# Minimum optical phonon frequency and minimum direct gap for crystals that contain selenium

For 13 crystals that contain selenium, the minimum optical phonon frequency and minimum direct gap were calculated in VASP at the PBE+D3(BJ) level and are listed in the table.

```
crystal    structure  min. optical phonon at Γ (cm⁻¹)  minimum direct gap (eV)
PtSnSe2S2       P2/m                             92.7                      0.6
HfPtSe2S2         Pm                             75.3                      0.7
As2Se3          R-3m                             67.6                      0.2
AsPSe3          C2/m                             57.1                      0.4
Al4Te2SeS         Pm                             52.1                      1.0
SnSeS             Cc                             45.2                      1.1
ZnCdSe2         P3m1                             35.4                      0.7
Hg3SeS2           C2                             31.6                      0.9
HgSe          P3_221                             28.2                      0.7
WMoSe4          Pmma                             28.0                      1.1
Hf3Se2S4        P3m1                             20.2                      1.3
MgIn2Se4       I-42d                            -30.9                      1.1
La2SeS2        P-3m1                            -41.7                      2.0
```

Across the table the minimum direct gap ranges from 0.2 eV for As2Se3 to 2.0 eV for La2SeS2. Crystals with a larger minimum direct gap mostly have a lower minimum optical phonon frequency. An exception appears with Al4Te2SeS, whose minimum direct gap of 1.0 eV exceeds that of HgSe (0.7 eV). Its minimum optical phonon frequency, 52.1 cm⁻¹, is nevertheless higher than that of HgSe, 28.2 cm⁻¹.

Negative values here are imaginary frequencies rather than real ones, and they indicate that the structure is unstable in this form. Some of these crystals exist only on paper, and calculations of this kind cannot tell whether they can be made.